For 16 crystals that contain indium, the volume per atom and density given here were obtained from MACE-MPA-0 calculations carried out with MACE. The column of mean atomic masses is taken from the formulas and does not come from the calculations.

| crystal | volume per atom (Å³) | mean atomic mass (u) | density (g/cm³) |
|---|---|---|---|
| Mn3In2Re3C2 (P-4m2) | 13.446 | 97.71 | 12.1 |
| In2Ni3Sn (P-6m2) | 17.532 | 87.40 | 8.3 |
| Ba2InOsO6 (Fm-3m) | 14.550 | 67.57 | 7.7 |
| La2InCu2 (P4/mbm) | 24.356 | 103.95 | 7.1 |
| LaScInBiO6 (Pm) | 15.184 | 60.37 | 6.6 |
| Ga2InSbN2 (Imm2) | 17.428 | 67.34 | 6.4 |
| ScIn2BN4 (Cm) | 12.812 | 42.68 | 5.5 |
| In3SbAsP (Imm2) | 30.639 | 95.35 | 5.2 |
| Al3In3Sb4N2 (P3m1) | 25.597 | 78.37 | 5.1 |
| NaInSe2 (R-3m) | 24.657 | 73.94 | 5.0 |
| AlGaIn2As4 (P3m1) | 26.614 | 78.25 | 4.9 |
| GaInAsP (Pm) | 25.064 | 72.61 | 4.8 |
| AlInAs2 (Pmc2_1) | 26.388 | 72.91 | 4.6 |
| KIn2AgSe4 (I-4) | 32.029 | 86.56 | 4.5 |
| Na5In3O4 (Pmm2) | 18.272 | 43.62 | 4.0 |
| K2InCuCl6 (Fm-3m) | 26.328 | 46.93 | 3.0 |

Among the entries, Mn3In2Re3C2 has the highest density at 12.1 g/cm³, while K2InCuCl6 has the lowest, at 3.0 g/cm³. The density and the volume per atom tend to move in opposite directions: where the density is higher, the volume per atom is mostly smaller. In3SbAsP and Na5In3O4 go against this: In3SbAsP has the higher density of the two (5.2 g/cm³ against 4.0 g/cm³), yet its volume per atom is larger (30.639 Å³ against 18.272 Å³). Because density is mean atomic mass divided by volume per atom, the larger volume per atom of In3SbAsP is more than offset by its heavier atoms, which average 95.35 u against 43.62 u for Na5In3O4, making In3SbAsP the denser of the two.